The table lists elastic constant C44, Poisson's ratio, volume per atom and transverse speed of sound for 8 crystals that contain vanadium. I calculated all values with MACE-MPA-0 in MACE 0.3.16.

```
crystal   structure  C44 (GPa)  Poisson's ratio  volume per atom (Å³)  transverse speed of sound (km/s)
Mg7V          Fm-3m         35            0.292                 21.68                               3.1
V2HgS4       spinel         31            0.331                 20.17                               2.3
VCrAs2        P-3m1        117            0.202                 15.85                               3.0
VGa2         P6_222         24            0.343                 15.04                               2.5
Li2VBiO6         R3         19            0.307                 11.34                               2.4
Nb4VN5       I4/mmm         54            0.351                 10.61                               3.4
Ta2V3CN4       P3m1         40            0.353                  9.82                               3.0
VBO3           R-3c         63            0.331                  9.36                               4.4
```

Where the transverse speed of sound is higher, the elastic constant C44 is mostly higher as well. One exception: Nb4VN5 has a higher transverse speed of sound than VCrAs2, 3.4 km/s against 3.0 km/s, but its elastic constant C44 is lower, 54 GPa against 117 GPa. VCrAs2 has the highest elastic constant C44 in the table, 117 GPa. Li2VBiO6 has the lowest, 19 GPa.